## Crystals that contain fluorine: minimum optical phonon frequency, maximum zone-centre phonon frequency without LO shift, band gap and volume per atom

The table lists the minimum optical phonon frequency, maximum zone-centre phonon frequency without LO shift, band gap and volume per atom of 10 crystals that contain fluorine. All values were calculated with LDA in VASP.

| crystal | min. optical phonon at Γ (cm⁻¹) | max. phonon at Γ, no LO shift (cm⁻¹) | band gap (eV) | volume per atom (Å³) |
|---|---|---|---|---|
| NaAsF4 (R-3m) | −178.3 | 463.2 | 4.005 | 11.9 |
| BaCdPF (P4/nmm) | 63.5 | 300.0 | 0.965 | 20.8 |
| CsAsF6 (R-3) | 86.3 | 675.9 | 5.507 | 15.1 |
| LiF (wurtzite) | 153.9 | 554.8 | 7.799 | 9.3 |
| BaAgTeF (P4/nmm) | 30.7 | 248.1 | 1.591 | 22.9 |
| MgF2 (fluorite) | 284.3 | 416.5 | 6.485 | 9.5 |
| CdF2 (fluorite) | 245.1 | 321.3 | 2.988 | 12.5 |
| NaInF4 (R-3m) | 121.5 | 487.5 | 4.199 | 12.0 |
| AgBiF4 (R-3m) | 45.5 | 419.5 | 2.116 | 14.5 |
| HgF2 (fluorite) | 214.3 | 252.0 | 0.679 | 13.6 |

The volume per atom is largest for BaAgTeF (22.9 Å³) and smallest for LiF (9.3 Å³). Crystals with a larger band gap mostly have a smaller volume per atom. One exception is CsAsF6. It has a larger band gap than CdF2 (5.507 eV against 2.988 eV), but a larger volume per atom (15.1 Å³ against 12.5 Å³). Compare also BaAgTeF with HgF2. BaAgTeF has the larger band gap of the two (1.591 eV and 0.679 eV). Even so, the volume per atom of BaAgTeF is larger: 22.9 Å³, against 13.6 Å³ for HgF2.

The table lists imaginary phonon frequencies as negative numbers. So a negative value shows that the structure is not stable in this form.